Here we compare 8 sheets that contain platinum. For each one the table gives the density of states near the Fermi level and energy above the bulk. The values come from rev-vdW-DF2 calculations in Quantum ESPRESSO.

```
crystal	form	DOS within 0.2 eV of the Fermi level (states/eV per atom)	energy above the bulk (J/m²)
HfPtTe2S2	2 layers	0.26	0.390
ZrPtTe2S2	2 layers	0.27	0.412
PtSe2	4 layers	0.19	0.441
PtSeS	5 layers	0.16	0.513
PtTeSe	4 layers	0.32	0.583
NiPtS2	single layer	0.60	0.590
PtTe	4 layers	0.49	0.652
PdPtTeS	single layer	0.64	0.712
```

Crystals with a higher energy above the bulk mostly have a higher density of states near the Fermi level as well. An exception is PtSeS against HfPtTe2S2. Its energy above the bulk is higher (0.513 J/m² against 0.390 J/m²), yet its density of states near the Fermi level is lower (0.16 states/eV per atom against 0.26 states/eV per atom). The 3 crystals that contain selenium have a mean density of states near the Fermi level of 0.22 states/eV per atom. The others have a mean of 0.45 states/eV per atom.